# Computed net spin moments per atom for a set of crystals that contain cobalt

For 15 crystals that contain cobalt, the net spin moments per atom were calculated with PBE. The program used was FLEUR MaX-R8.1. The table below shows the results. Before these calculations, the structures had been relaxed with PBEsol, which is a different method. Unlike the other columns, the mean atomic mass is fixed by the formula and needs no calculation.

```
crystal	structure	net moment per atom (μB)	mean atomic mass (u)
Li2CoNiO4	Imma	0.12	24.4
ZnCoO2	R-3m	0.75	39.1
MnFeCo2B2	Fmm2	0.79	41.7
Co3Ge2S2	R-3m	0.07	55.2
Fe13Co3	P4/mmm	2.23	56.4
Co2Cu	CdI2 type	1.05	60.5
CoCu3	Cmmm	0.33	62.4
Fe2Co3Ni3Pd	P31m	1.39	63.4
MnCoNiPd	Pmmm	1.39	69.7
TiCo2Sn	Heusler	0.50	71.1
InFeCo2	Heusler	1.27	72.1
CoNiSn	P3m1	0.23	78.8
MnCoNiPt	P4mm	1.57	91.9
CoRu2Sn	Heusler	0.66	94.9
CoAu	P4/mmm	0.86	128.0
```

The largest net spin moment per atom in the table belongs to Fe13Co3 (2.23 μB), and the smallest to Co3Ge2S2 (0.07 μB). Knowing the mean atomic mass of a crystal in this table does not tell us much about its net spin moment per atom. The mean atomic mass of CoCu3 is 62.4 u and that of Fe2Co3Ni3Pd is 63.4 u, almost the same. Their net spin moments per atom, 0.33 μB and 1.39 μB, differ clearly. The mean net spin moment per atom is 1.42 μB for the 4 crystals that contain iron and 0.68 μB for the crystals that do not. Whether each of these crystals can be made is not something this kind of calculation can tell. Some of them exist only on paper.